I computed the density of states near the Fermi level and mean nearest-neighbour distance of 15 films that contain carbon at the PBE level with Quantum ESPRESSO, and the table below summarizes the values.

| crystal | crystal structure | film | DOS within 0.2 eV of the Fermi level (states/eV per atom) | mean nearest-neighbour distance (Å) |
|---|---|---|---|---|
| TaC(001) | rock salt | 17.9 Å | 0.33 | 2.202 |
| GePb2C(11-20) | R3m | 6.2 Å | 0.36 | 2.188 |
| Nb2CN(100) | C2/m | 13.4 Å | 0.38 | 2.162 |
| NbSiC2(11-20) | P3m1 | 9.7 Å | 0.38 | 1.918 |
| RuCS(100) | Pmn2_1 | 7.1 Å | 0.43 | 1.859 |
| Nb3VC2N2(11-20) | P-6m2 | 5.4 Å | 0.45 | 2.047 |
| Hf2CO(10-10) | R-3m | 5.6 Å | 0.49 | 2.116 |
| Ta2VC3(001) | Immm | 18.6 Å | 0.52 | 2.146 |
| TiMoC2(001) | – | 9 Å, Mo at the surface | 0.55 | 2.065 |
| Nb2VCN2(001) | I4/mmm | 13.4 Å | 0.56 | 2.082 |
| HfTaC2(10-10) | R-3m | 5.6 Å | 0.56 | 2.078 |
| TiTaAlC(11-20) | R3m | 4.6 Å | 0.60 | 2.243 |
| Ti2SiC(100) | P2_1/m | 14.0 Å | 0.65 | 2.199 |
| Hf2Ti2CN(010) | Cmmm | 15.3 Å | 0.72 | 2.155 |
| V2C(010) | Pbcn | 8.6 Å | 0.85 | 1.974 |

For these crystals, knowing the density of states near the Fermi level says little about the mean nearest-neighbour distance. Of the crystals in the table, TiTaAlC(11-20) has the largest mean nearest-neighbour distance (2.243 Å) and RuCS(100) the smallest (1.859 Å).